## Table of minimum direct gaps for crystals that contain sulfur

The table lists minimum direct gaps for 9 crystals that contain sulfur, calculated with HSE06 in VASP. Prior to these calculations, all structures were relaxed with PBE. Mean atomic masses are obtained from the formulas, not from the calculations.

| crystal | structure | minimum direct gap (eV) | mean atomic mass (u) |
|---|---|---|---|
| CaS | rock salt | 4.350 | 36.1 |
| LiScS2 | R-3m | 3.660 | 29.0 |
| Si3SnS8 | C2 | 3.361 | 38.3 |
| FeS2 | Pnnm | 2.757 | 40.0 |
| Na2S | P6_3/mmc | 2.663 | 26.0 |
| PtSn3S8 | R-3m | 1.941 | 67.3 |
| Zn3HgSeS3 | P3m1 | 1.794 | 71.5 |
| HfTiS4 | P-4m2 | 1.167 | 59.1 |
| CdHg4S5 | I-4m2 | 0.616 | 107.5 |

Minimum direct gap ranges from 0.616 eV for CdHg4S5 to 4.350 eV for CaS. A higher mean atomic mass is mostly accompanied by a smaller minimum direct gap. CaS and Na2S deviate from this tendency. CaS has the higher mean atomic mass of the two (36.1 u against 26.0 u), yet its minimum direct gap is larger than that of Na2S (4.350 eV against 2.663 eV).